Table of density and volume per atom for crystals that contain antimony

This page collects density and volume per atom for 9 crystals that contain antimony. All values come from r2SCAN calculations in VASP.

```
crystal     structure  density (g/cm³)  volume per atom (Å³)
Pd7Sb           Fm-3m           11.557                15.566
Ga6Sb5N            Cm            5.659                25.459
Y4SbAsS3        P-6m2            4.551                26.290
Al2In2Sb3N        R3m            5.081                27.079
In4Sb2AsP          Pc            5.402                31.075
AlGa4Sb5           Cm            5.243                28.971
ScSbO3            R-3            5.209                13.689
InSb         wurtzite            5.576                35.227
PdSbTe          P2_13            8.185                24.061
```

- In this table, density and volume per atom show no clear relation.
- Mean atomic mass over volume per atom gives the density. In units of u and Å³, the factor 1.6605 turns this ratio into g/cm³.
- A nearly equal density (5.659 g/cm³ for Ga6Sb5N, 5.576 g/cm³ for InSb) does not bring a similar volume per atom here, since the values are 25.459 Å³ and 35.227 Å³.
- For the 3 crystals that contain indium, the mean volume per atom is 31.127 Å³. For all others it is 22.339 Å³.

Keep in mind that the calculations do not tell us which of these crystals can be made. Some of them exist only on paper.